The following table holds the mean nearest-neighbour distance and surface energy of 16 films with (110) faces. Each value was obtained from a SevenNet-0 calculation in SevenNet 0.13.0.

```
crystal        crystal structure    film  mean nearest-neighbour distance (Å)  surface energy (J/m²)
AgGaS2(110)                I-42d  10.0 Å                                2.335                    0.4
AlSb(110)            zinc blende   8.7 Å                                2.657                    0.4
YMg(110)               CsCl type  13.4 Å                                3.263                    0.6
MgGeP2(110)                I-42d   6.1 Å                                2.351                    0.7
GaP(110)             zinc blende   7.8 Å                                2.342                    0.7
LaSO(110)                   Cmce   8.2 Å                                2.209                    0.7
Ba2YNbO6(110)              Fm-3m   9.0 Å                                2.183                    1.1
Fe2PdPt(110)                Pmmm   8.7 Å                                2.505                    1.2
Ni3Pd(110)                  Pmmm   8.3 Å                                2.468                    1.4
AlNiCu2(110)               F-43m   6.0 Å                                2.456                    1.4
Mn2ZnNi(110)              P4/mmm   6.1 Å                                2.486                    1.4
CoNiPt2(110)                Pmmm   4.3 Å                                2.523                    1.6
GaFe3(110)                 Fm-3m   6.0 Å                                2.475                    1.7
NiPt(110)                 P4/mmm   9.5 Å                                2.587                    2.0
Fe3Co2Pt(110)             P4/mmm   5.9 Å                                2.473                    2.1
CrB(110)                I4_1/amd   5.1 Å                                1.958                    3.1
```

The mean nearest-neighbour distance ranges from 1.958 Å for CrB(110) to 3.263 Å for YMg(110). Sorting the crystals by surface energy leaves their mean nearest-neighbour distances without a recognizable pattern.